## Survey of mean nearest-neighbour distance and lattice parameter b in crystals of space group P1 that contain selenium

Using CP2K with LDA, we computed the mean nearest-neighbour distance and lattice parameter b for a set of 7 crystals of space group P1 that contain selenium, listed in the table that follows. Unlike the other columns, the mean atomic mass is taken straight from the formula.

| crystal | mean nearest-neighbour distance (Å) | b (Å) | mean atomic mass (u) |
|---|---|---|---|
| Ge4Sn2TeSe5 | 2.68 | 7.0253 | 87.5 |
| TeSe5 | 2.50 | 6.5991 | 87.1 |
| Ga2In6Te6SeS | 2.86 | 8.3640 | 106.6 |
| Ga2CuAgTe2SeS | 2.39 | 5.8669 | 84.6 |
| Si2Se3S | 2.20 | 5.7566 | 54.2 |
| Mg3Zn5Te2Se6 | 2.48 | 7.9137 | 70.6 |
| Mo3Se2S4 | 2.41 | 5.5010 | 63.8 |

The mean nearest-neighbour distance and the lattice parameter b follow each other fairly well. A larger mean nearest-neighbour distance usually means a larger lattice parameter b. Compare Ge4Sn2TeSe5 with Mg3Zn5Te2Se6: the mean nearest-neighbour distance is larger for Ge4Sn2TeSe5 (2.68 Å against 2.48 Å), while the lattice parameter b is smaller (7.0253 Å against 7.9137 Å). Among these crystals, Ga2In6Te6SeS has the largest lattice parameter b, at 8.3640 Å, while Mo3Se2S4 has the smallest lattice parameter b, at 5.5010 Å.